Consider the following 8 single layers that contain selenium. Their band gap and electron affinity were calculated using SIESTA 5.4.2 at the PBE+D3 level, and the results are given in the table. It should be borne in mind that the atomic positions and cell shapes come from a prior relaxation with PBE+D3(BJ).

| crystal | band gap (eV) | electron affinity (eV) |
|---|---|---|
| GaSe | 2.19 | 3.62 |
| Ga5In3Se8 | 1.87 | 3.93 |
| Ga3In3Se4S2 | 1.86 | 4.04 |
| InSe | 1.77 | 4.23 |
| MgSbSe3 | 1.08 | 4.90 |
| Bi2Se3 | 1.02 | 4.99 |
| Bi5SbTe8Se | 0.90 | 4.31 |
| GeSnSe4 | 0.33 | 5.38 |

The largest electron affinity in the table belongs to GeSnSe4, at 5.38 eV, and the smallest to GaSe, at 3.62 eV. The band gap and the electron affinity broadly move in opposite directions: the crystals with a larger band gap are, for the most part, those with a smaller electron affinity.

Compare MgSbSe3 with Bi5SbTe8Se. The band gap of MgSbSe3 is larger (1.08 eV against 0.90 eV), while its electron affinity is larger (4.90 eV against 4.31 eV). If we group together the 3 crystals that contain gallium, their electron affinities average 3.86 eV. The other crystals average 4.76 eV.